The table lists the formation energy, Fermi velocity, maximum atomic spin moment and lattice parameter a of 6 crystals of space group P4/mmm that contain nickel, calculated with optB88-vdW in SIESTA.

| crystal | formation energy (eV/atom) | mean Fermi velocity (×10⁵ m/s) | max. spin moment of an atom (μB) | a (Å) |
|---|---|---|---|---|
| Mn2FeNi | 0.05 | 2.5 | 2.97 | 2.87 |
| FeCo2Ni | −0.03 | 3.3 | 2.68 | 3.52 |
| MnCo2Ni | 0.01 | 2.2 | 2.34 | 3.51 |
| Co2NiCu | 0.12 | 2.4 | 1.67 | 3.48 |
| Co2NiRu | 0.14 | 2.8 | 1.27 | 3.61 |
| TiCo2Ni | −0.38 | 2.3 | 0.79 | 3.60 |

In general, the lattice parameter a falls as the maximum atomic spin moment rises, although not in every case. FeCo2Ni departs from this tendency: its maximum atomic spin moment is larger than that of Co2NiCu (2.68 μB against 1.67 μB), yet its lattice parameter a is larger (3.52 Å against 3.48 Å). The lattice parameter a ranges from 2.87 Å for Mn2FeNi to 3.61 Å for Co2NiRu.